### Calculated maximum zone-centre phonon frequency without LO shift, minimum optical phonon frequency, formation energy and volume per atom of crystals of space group I4/mcm

This table gives 8 crystals of space group I4/mcm and their maximum zone-centre phonon frequency without LO shift, minimum optical phonon frequency, formation energy and volume per atom. All values come from r2SCAN calculations run in the unnamed code.

```
crystal,"max. phonon at Γ, no LO shift (cm⁻¹)",min. optical phonon at Γ (cm⁻¹),formation energy (eV/atom),volume per atom (Å³)
Th2Si,273.2,-62.7,-0.56,27.281
Mn2B,637.4,230.2,-0.15,8.552
Mn2C,405.8,123.9,0.27,9.418
Zr2Fe,252.5,78.1,0.04,18.565
SrHfO3,830.0,-74.9,-3.65,13.677
Th2Ge,168.8,50.1,-0.65,27.980
RbInS2,337.1,62.3,-1.16,27.677
Zr2Rh,202.3,82.8,-0.59,19.854
```

Most crystals with a larger volume per atom show a lower maximum zone-centre phonon frequency without LO shift. RbInS2 and Zr2Fe are an exception. RbInS2 has the larger volume per atom (27.677 Å³ against 18.565 Å³). Yet its maximum zone-centre phonon frequency without LO shift is higher, at 337.1 cm⁻¹ against 252.5 cm⁻¹. The volume per atom ranges from 8.552 Å³ for Mn2B to 27.980 Å³ for Th2Ge.

In the table, a negative phonon frequency stands for an imaginary frequency. An imaginary frequency means that the structure is not stable in this form.